I run r2SCAN+D3(BJ) calculations in the unnamed plane-wave code for 10 crystals that contain nitrogen, and the table shows the resulting bulk modulus, shear modulus and Debye temperature.

```json
[
  {"crystal": "CuH12C4N20Cl2 (P4nc)", "bulk modulus (GPa)": 22, "shear modulus (GPa)": 11, "elastic Debye temperature (K)": 357.16},
  {"crystal": "ScInN2 (P3m1)", "bulk modulus (GPa)": 145, "shear modulus (GPa)": 50, "elastic Debye temperature (K)": 418.52},
  {"crystal": "Sc4C3N (Pm-3m)", "bulk modulus (GPa)": 175, "shear modulus (GPa)": 94, "elastic Debye temperature (K)": 707.92},
  {"crystal": "Sc2CN (P4/mmm)", "bulk modulus (GPa)": 188, "shear modulus (GPa)": 120, "elastic Debye temperature (K)": 786.93},
  {"crystal": "Sc4CN3 (Pm-3m)", "bulk modulus (GPa)": 203, "shear modulus (GPa)": 146, "elastic Debye temperature (K)": 859.20},
  {"crystal": "AlGa2N3 (Cmc2_1)", "bulk modulus (GPa)": 206, "shear modulus (GPa)": 120, "elastic Debye temperature (K)": 711.66},
  {"crystal": "ScN (rock salt)", "bulk modulus (GPa)": 218, "shear modulus (GPa)": 174, "elastic Debye temperature (K)": 924.98},
  {"crystal": "Sc4AlGaN6 (C2/m)", "bulk modulus (GPa)": 225, "shear modulus (GPa)": 153, "elastic Debye temperature (K)": 853.10},
  {"crystal": "Al2Ga3InN6 (C2/m)", "bulk modulus (GPa)": 245, "shear modulus (GPa)": 151, "elastic Debye temperature (K)": 739.50},
  {"crystal": "GaAlN2 (R-3m)", "bulk modulus (GPa)": 267, "shear modulus (GPa)": 197, "elastic Debye temperature (K)": 919.47}
]
```

As a rule, though not a strict one, a crystal with a higher Debye temperature also has a higher shear modulus. Sc2CN and Al2Ga3InN6 go against this: Sc2CN has the higher Debye temperature (786.93 K against 739.50 K), yet its shear modulus is lower, 120 GPa against 151 GPa. CuH12C4N20Cl2 has the lowest Debye temperature, 357.16 K, and ScN the highest, 924.98 K.